## Volume per atom and density computed for crystals that contain nitrogen

For this table I ran UPET with PET-OMAD-S on 11 crystals that contain nitrogen and took their volume per atom and density from the output. The column with the mean atomic mass is taken from the formula, not from the calculations.

| crystal | volume per atom (Å³) | mean atomic mass (u) | density (g/cm³) |
|---|---|---|---|
| Al5As2P2N (R3m) | 19.217 | 36.07 | 3.117 |
| YSc2GaN4 (I-4m2) | 11.708 | 38.07 | 5.399 |
| SnCN2 (Ima2) | 10.678 | 39.68 | 6.171 |
| GaN (P6_3/mmc) | 11.150 | 41.87 | 6.235 |
| V6AsN2 (P312) | 12.024 | 45.40 | 6.270 |
| GaIn2BN4 (P3m1) | 12.061 | 45.78 | 6.302 |
| YInN2 (Cmmm) | 13.453 | 57.94 | 7.151 |
| HfTiCN (R-3m) | 10.746 | 63.09 | 9.750 |
| Hf2SN2 (P-3m1) | 13.910 | 83.41 | 9.958 |
| TiTa2N3 (I4/mmm) | 10.177 | 75.30 | 12.286 |
| Hf6CN3 (Pm) | 13.804 | 112.50 | 13.533 |

Of all the crystals here, Hf6CN3 has the highest density, 13.533 g/cm³, and Al5As2P2N the lowest density, 3.117 g/cm³. Where the density is higher, the mean atomic mass is mostly higher as well.

TiTa2N3 and Hf2SN2 don't fit the trend. Although TiTa2N3 has the higher density (12.286 g/cm³ versus 9.958 g/cm³), its mean atomic mass is lower: 75.30 u against 83.41 u. For Hf2SN2 the volume per atom is 13.910 Å³, against 10.177 Å³ for TiTa2N3. That is what makes Hf2SN2 less dense, even with its heavier atoms. Among the 3 crystals that contain hafnium, the mean density is 11.080 g/cm³, compared with 6.616 g/cm³ for the remaining ones.